### Mean nearest-neighbour distance, transverse speed of sound and Young's modulus across crystals that contain manganese

The numbers below are calculated, not measured. They give mean nearest-neighbour distance, transverse speed of sound and Young's modulus for 14 crystals that contain manganese, from MACE-MPA-0 runs in MACE.

```
crystal     structure  mean nearest-neighbour distance (Å)  transverse speed of sound (km/s)  Young's modulus (GPa)
Nb2MnB2        P4/mbm                               2.1627                               4.6                  413.4
MnCo2NiB4          Pm                               1.9577                               4.1                  317.5
MnCo4W3P4          Pm                               2.2619                               3.1                  275.9
Mn2Ni9Pt       P4/mmm                               2.5319                               3.1                  245.7
Mn2FeNi4Pt       P4mm                               2.5248                               2.9                  216.9
HfMnSi           Cmcm                               2.5059                               3.0                  216.0
MnNi2Pt          Pmmm                               2.5780                               2.6                  211.8
Mn7Co            Cmmm                               2.4268                               3.0                  177.2
MnIrGe2        P6/mmm                               2.5243                               2.6                  175.3
MnCoGe2          C2/m                               2.4047                               3.0                  165.9
Mn6PdIr         P-6m2                               2.5463                               2.8                  161.3
MgMn5Ir2         Amm2                               2.6251                               2.2                  132.0
CaMnPBr        P4/mmm                               2.7013                               2.9                   74.4
LaMg2Mn        P4/mmm                               2.9764                               2.3                   54.0
```

Transverse speed of sound and mean nearest-neighbour distance tend to go opposite ways. Where the transverse speed of sound is higher, the mean nearest-neighbour distance is usually smaller. It doesn't hold for every pair. CaMnPBr has a transverse speed of sound of 2.9 km/s and MnIrGe2 one of 2.6 km/s. Still, the mean nearest-neighbour distance of CaMnPBr (2.7013 Å) is larger than that of MnIrGe2 (2.5243 Å). Mn2Ni9Pt and HfMnSi are another exception. Mn2Ni9Pt has the higher transverse speed of sound, 3.1 km/s against 3.0 km/s. Still, its mean nearest-neighbour distance is larger, 2.5319 Å against 2.5059 Å. The largest mean nearest-neighbour distance in the table belongs to LaMg2Mn (2.9764 Å). The smallest belongs to MnCo2NiB4 (1.9577 Å).

Calculations like these cannot show that every crystal here can be made. Some of them are only known on paper.